**Crystals of space group I4/m that contain nitrogen and their Poisson's ratio, lattice parameter c and maximum zone-centre phonon frequency without LO shift**

Below are 12 crystals of space group I4/m that contain nitrogen. The columns give their Poisson's ratio, lattice parameter c and maximum zone-centre phonon frequency without LO shift. These values come from MACE-MPA-0 calculations in MACE.

```
crystal  Poisson's ratio  c (Å)  max. phonon at Γ, no LO shift (cm⁻¹)
Hf4CrN5           0.3016   4.49                                478.96
Sc4InN5           0.1981   4.55                                532.98
Zr4HfN5           0.2849   4.59                                481.89
Sc4GaN5           0.2250   4.48                                552.23
Zr5CN4            0.2453   4.62                                510.31
Sc4AlN5           0.2151   4.46                                571.10
Ti5CN4            0.2104   4.25                                610.87
ZrHf4N5           0.2987   4.55                                486.04
Hf5CN4            0.2647   4.54                                544.91
YSc4N5            0.1752   4.62                                560.89
ZrTi4N5           0.2650   4.34                                588.91
ScHf4N5           0.2660   4.52                                484.63
```

The Poisson's ratio mostly falls as the maximum zone-centre phonon frequency without LO shift grows. A few crystals may break this pattern. An exception: ZrTi4N5 has a maximum zone-centre phonon frequency without LO shift of 588.91 cm⁻¹, above the 532.98 cm⁻¹ of Sc4InN5. Its Poisson's ratio, 0.2650, is higher than the 0.1981 of Sc4InN5. Only one element differs along Ti5CN4 610.87 cm⁻¹, Zr5CN4 510.31 cm⁻¹, Hf5CN4 544.91 cm⁻¹. It moves down its group. The maximum zone-centre phonon frequency without LO shift does not follow a single direction.